This table covers 16 point defects in crystals that contain oxygen. The change in volume per atom and distance to the site's neighbours shown for each were computed with PET-OMat-S, and the runs were done in UPET.

```
crystal     crystal structure                      defect  change in volume (%)  mean distance to neighbours (Å)
RuO2                   rutile                    12.5% Cl                 8.363                           2.3052
La2CuO4                I4/mmm  Sb-doped, cell of 35 atoms                 2.279                           2.1241
LiNbO3                    R3c  In-doped, cell of 40 atoms                 1.706                           2.1583
Ba3Hf2SnO9             P4/mmm                     11.1% N                 1.308                           2.1472
ZnSnBi2O6                  R3  As-doped, cell of 40 atoms                 1.301                           2.3428
Si3GeO8                  P2/m  Al-doped, cell of 48 atoms                 1.193                           1.8914
MgZn3O4                 I-42m  Ga-doped, cell of 32 atoms                 0.861                           1.9139
BaY2O4                 spinel  Cs-doped, cell of 56 atoms                 0.780                           2.6866
YNbO4                    C2/c  Zr-doped, cell of 24 atoms                 0.661                           2.0287
NaNO3                    R-3c  Ca-doped, cell of 40 atoms                −0.011                           2.3803
MgZn3Cd2O6               P3m1  Ag-doped, cell of 36 atoms                −0.412                           2.2536
Nb2O5                    C2/c  Sb-doped, cell of 42 atoms                −0.485                           2.0151
Ba2Nb5O9               P4/mmm  La-doped, cell of 32 atoms                −0.664                           2.9051
GeNi2O4                spinel  Al-doped, cell of 28 atoms                −1.012                           1.8145
BiVO4                  I4_1/a  Cd-doped, cell of 24 atoms                −1.787                           2.4660
SiO2                      R32   C-doped, cell of 27 atoms                −7.187                           1.3997
```

The distance to the site's neighbours spans from 1.3997 Å for C-doped SiO2 to 2.9051 Å for La-doped Ba2Nb5O9. Sorting the crystals by distance to the site's neighbours does not put them in any recognizable order of change in volume per atom. Crystals that contain barium, 3 in this table, average 2.5796 Å in distance to the site's neighbours, while the others average 2.0841 Å.